For 9 crystals that contain germanium, I computed the mean nearest-neighbour distance, density and formation energy with the unnamed plane-wave code at the HSE06 level, and the results are collected in the following table. The mean atomic mass is fixed by the formula of each crystal and is therefore not a calculated result.

```
crystal	structure	mean nearest-neighbour distance (Å)	density (g/cm³)	formation energy (eV/atom)	mean atomic mass (u)
Zn2Ge3	C2/m	2.61	6.465	0.284	69.7
GeSn3	I-42d	2.89	7.081	0.180	107.2
BaGe5	P6/mmm	2.80	6.104	-0.118	83.4
TaWMo2Si4Ge4	Imm2	2.64	9.248	-0.263	80.0
Si6GeSn5N16	P1	1.79	4.857	-0.399	37.8
Si3GeSn2N8	Cc	1.78	4.765	-0.461	36.2
Si3Ge2SnN8	Cc	1.76	4.564	-0.528	32.9
Si3Ge3N8	Cc	1.75	4.319	-0.625	29.6
SiGeO4	F-43m	1.62	2.440	-2.250	27.5
```

Crystals with a larger mean nearest-neighbour distance mostly have a higher formation energy as well. The tendency does not hold for BaGe5 and Zn2Ge3. The mean nearest-neighbour distance is 2.80 Å for BaGe5 and 2.61 Å for Zn2Ge3, so it is larger for BaGe5, whereas the formation energy of BaGe5 (-0.118 eV/atom) is lower than that of Zn2Ge3 (0.284 eV/atom). The formation energy ranges from -2.250 eV/atom for SiGeO4 to 0.284 eV/atom for Zn2Ge3.